Table of calculated change in volume per atom, distance to the site's neighbours and density of states near the Fermi level for point defects in crystals that contain sulfur

The following table contains 7 point defects in crystals that contain sulfur. For each, the change in volume per atom, distance to the site's neighbours and density of states near the Fermi level were computed with PBE+D3(BJ) in VASP.

| crystal | crystal structure | defect | change in volume (%) | mean distance to neighbours (Å) | DOS within 0.4 eV of the Fermi level (states/eV per atom) |
|---|---|---|---|---|---|
| Sn2Te2SeS | P3m1 | Bi-doped, cell of 24 atoms | 2.48 | 2.9718 | 0.36 |
| PtSeS | P2/m | 12.5% Sb | 1.37 | 2.6427 | 0.22 |
| NbSeS | R3m | 25% P | 0.58 | 2.4391 | 0.60 |
| Pt3Se5S | P3m1 | 5% Cl | 0.49 | 2.5683 | 0.29 |
| NbSnSeS3 | P3m1 | W-doped, cell of 24 atoms | 0.44 | 2.4905 | 0.32 |
| VMo3S8 | Imm2 | W-doped, cell of 24 atoms | 0.19 | 2.3881 | 0.24 |
| TaPtSeS3 | P3m1 | As-doped, cell of 24 atoms | -0.71 | 2.4733 | 0.38 |

In general, the change in volume per atom is larger where the distance to the site's neighbours is larger, with some exceptions. The tendency does not hold for W-doped NbSnSeS3 and NbSeS with 25% P: with 2.4905 Å the distance to the site's neighbours of W-doped NbSnSeS3 is larger than the 2.4391 Å of NbSeS with 25% P, while the change in volume per atom of W-doped NbSnSeS3, 0.44 %, is smaller than that of NbSeS with 25% P, 0.58 %. Of the crystals in the table, Bi-doped Sn2Te2SeS has the largest change in volume per atom at 2.48 %, and As-doped TaPtSeS3 the smallest at -0.71 %.